## Calculated elastic constant C12, Debye temperature and maximum zone-centre phonon frequency without LO shift for crystals of space group P6_3/mmc

The table below lists the elastic constant C12, Debye temperature and maximum zone-centre phonon frequency without LO shift of 6 crystals of space group P6_3/mmc. All values were calculated with EAM in LAMMPS 22 Jul 2025.

| crystal | C12 (GPa) | elastic Debye temperature (K) | max. phonon at Γ, no LO shift (cm⁻¹) |
|---|---|---|---|
| Ni2Mo | 113.7 | 364 | 394 |
| CoCu3 | 113.8 | 361 | 278 |
| Pd | 172.4 | 278 | 210 |
| TiAg3 | 96.8 | 247 | 218 |
| Ag3Pt | 117.4 | 235 | 199 |
| Au | 155.7 | 159 | 119 |

Of all the crystals in the table, Ni2Mo has the highest maximum zone-centre phonon frequency without LO shift, at 394 cm⁻¹, and Au has the lowest maximum zone-centre phonon frequency without LO shift, at 119 cm⁻¹. The Debye temperature and the maximum zone-centre phonon frequency without LO shift tend to go together here. In most cases, a crystal whose Debye temperature is higher also has a maximum zone-centre phonon frequency without LO shift that is higher, although there can be exceptions. We can see an exception when we compare Pd with TiAg3. Pd has the higher Debye temperature (278 K against 247 K), and yet its maximum zone-centre phonon frequency without LO shift of 210 cm⁻¹ is lower than the 218 cm⁻¹ of TiAg3. Looking only at the Debye temperature, we could hardly tell Ni2Mo (364 K) from CoCu3 (361 K). Their maximum zone-centre phonon frequency without LO shift, however, is clearly different, with 394 cm⁻¹ for Ni2Mo and 278 cm⁻¹ for CoCu3.